I calculated the density of states near the Fermi level, degree of spin polarisation near the Fermi level and maximum atomic spin moment of 10 crystals of space group Pm-3m with PW91, using FLEUR MaX-R8.1, and the values are collected in the table below. The atomic positions and cells were taken from a prior PBEsol relaxation. The column with the mean atomic mass is taken from the formula, not from the calculations.

| crystal | mean atomic mass (u) | DOS within 0.2 eV of the Fermi level (states/eV per atom) | degree of spin polarisation (%) | max. spin moment of an atom (μB) |
|---|---|---|---|---|
| Cr3GaP | 51 | 0.83 | 27 | 1.80 |
| Co4N | 50 | 1.31 | 78 | 1.89 |
| Mn3GaN | 50 | 0.65 | 29 | 0.92 |
| Mn3GaC | 49 | 0.71 | 40 | 1.27 |
| ZnFe3C | 49 | 0.69 | 68 | 1.40 |
| Mn3ZnN | 49 | 0.76 | 18 | 1.22 |
| Mn3ZnC | 48 | 0.99 | 29 | 1.83 |
| Fe4N | 47 | 1.24 | 36 | 2.85 |
| CdCo3O4 | 44 | 1.55 | 83 | 2.55 |
| CdNi3O4 | 44 | 0.38 | 26 | 1.56 |

Of all the crystals here, Fe4N has the largest maximum atomic spin moment, 2.85 μB, and Mn3GaN the smallest maximum atomic spin moment, 0.92 μB. Where the density of states near the Fermi level is higher, the maximum atomic spin moment is mostly larger as well. An exception I noticed is Mn3ZnN: its density of states near the Fermi level of 0.76 states/eV per atom is above the 0.38 states/eV per atom of CdNi3O4, but its maximum atomic spin moment, 1.22 μB, is smaller than the 1.56 μB I get for CdNi3O4. The 4 crystals that contain manganese have a mean maximum atomic spin moment of 1.31 μB. For the others it is 2.01 μB.